Calculations with HSE06 in the unnamed plane-wave code supply the density and elastic constant C44 of the 13 crystals that contain manganese gathered in the following table.

| crystal | structure | density (g/cm³) | C44 (GPa) |
|---|---|---|---|
| Mn2Al | I4/mmm | 6.78 | 177.54 |
| TiMnIrGe | F-43m | 11.54 | 145.46 |
| HfMnIrGe | F-43m | 14.14 | 110.06 |
| ZrMnIrGe | F-43m | 11.54 | 107.79 |
| MnCoRhGe | F-43m | 9.15 | 104.18 |
| SrMnSO6 | P312 | 4.31 | 49.14 |
| SrMnTeO6 | P312 | 5.04 | 42.98 |
| SrMnWO6 | P312 | 5.87 | 39.22 |
| MgMnF6 | Fm-3m | 2.97 | 26.25 |
| MnZnF6 | Fm-3m | 3.49 | 21.43 |
| CaMnF6 | Fm-3m | 2.60 | 10.73 |
| SrMnF6 | Fm-3m | 2.85 | 7.51 |
| BaMnF6 | Fm-3m | 3.01 | 5.50 |

Crystals with a higher elastic constant C44 mostly have a higher density as well. One exception is Mn2Al: its elastic constant C44 is higher than that of ZrMnIrGe (177.54 GPa against 107.79 GPa), yet its density, 6.78 g/cm³, is lower than that of ZrMnIrGe, 11.54 g/cm³. Averaged over the 3 crystals that contain iridium, the density comes to 12.41 g/cm³, while the others average 4.61 g/cm³.

It should be kept in mind that calculations like these say nothing about whether each crystal can be made, and some are known only on paper.